For 12 crystals of four elements, the transverse speed of sound, minimum optical phonon frequency and bulk modulus were calculated with PBEsol, using the unnamed code, and are collected in the table.

```
crystal     structure  transverse speed of sound (km/s)  min. optical phonon at Γ (cm⁻¹)  bulk modulus (GPa)
MnAlNiAu         Pmmm                               2.4                             64.5               162.8
NbAlNiRu         P4mm                               2.8                            145.0               203.7
Sc2GeSnO7          Cm                               3.2                             39.8               117.3
MgZnSn2O6          R3                               3.2                            124.3               155.6
YSc2InP4       I4/mmm                               3.4                             16.6                93.9
AlRhRuMo         P4mm                               3.6                            142.6               254.1
CaPdBN         P4/nmm                               3.7                            117.8               133.1
TaAlMoC         P-6m2                               3.7                             69.0               202.1
NbW2CN2            Cm                               4.3                            179.7               385.1
Ti2SiGeO8       I-4m2                               4.5                            121.7               228.2
Ti3Mo3P4C2      P-3m1                               4.5                             78.3               214.2
Zr2HfC2N         P3m1                               4.6                            120.4               249.6
```

At the top of the range in minimum optical phonon frequency stands NbW2CN2 with 179.7 cm⁻¹. At the bottom stands YSc2InP4 with 16.6 cm⁻¹. Where the bulk modulus is higher, the minimum optical phonon frequency is usually higher too. Not all crystals follow this pattern. For Ti3Mo3P4C2, the bulk modulus is 214.2 GPa and thus higher than the 155.6 GPa of MgZnSn2O6, while the minimum optical phonon frequency of Ti3Mo3P4C2 (78.3 cm⁻¹) is lower than that of MgZnSn2O6 (124.3 cm⁻¹). A further exception is given by Zr2HfC2N and NbAlNiRu: the bulk modulus of Zr2HfC2N is higher (249.6 GPa against 203.7 GPa), yet its minimum optical phonon frequency is lower (120.4 cm⁻¹ against 145.0 cm⁻¹). The crystals NbAlNiRu and TaAlMoC have nearly the same bulk modulus (203.7 GPa and 202.1 GPa) but clearly different values of minimum optical phonon frequency (145.0 cm⁻¹ and 69.0 cm⁻¹). Averaged over the 3 crystals that contain nitrogen, the minimum optical phonon frequency is 139.3 cm⁻¹. The remaining crystals average 89.1 cm⁻¹.

Calculations of this kind do not establish that every one of these crystals can be made. Some of them exist only on paper.